Crystals that contain sulfur: effective electron mass and band gap

The effective electron mass and band gap listed here for 6 crystals that contain sulfur are calculated values (RPBE, PySCF 2.15.1). The calculations use structures relaxed previously with PBEsol. The mean atomic mass is given by the formula rather than calculated.

| crystal | electron mass (mₑ) | band gap (eV) | mean atomic mass (u) |
|---|---|---|---|
| AlGa2InS6 (R3) | 0.1 | 0.984 | 47 |
| BaPb2S3 (P-3m1) | 0.2 | 1.177 | 108 |
| Sb2SeSI2 (Pmn2_1) | 0.4 | 1.252 | 101 |
| BaCa2S3 (P-3m1) | 0.4 | 2.179 | 52 |
| Sb4SeS3I4 (Pm) | 0.4 | 1.282 | 97 |
| Cd2PbS3 (Cc) | 0.8 | 1.967 | 88 |

Crystals with a larger effective electron mass tend to have a larger band gap. Not every pair fits. Although the effective electron mass of Cd2PbS3 is larger than that of BaCa2S3 (0.8 mₑ, 0.4 mₑ), its band gap, 1.967 eV, is smaller than the 2.179 eV of BaCa2S3. The effective electron mass is largest for Cd2PbS3 (0.8 mₑ) and smallest for AlGa2InS6 (0.1 mₑ).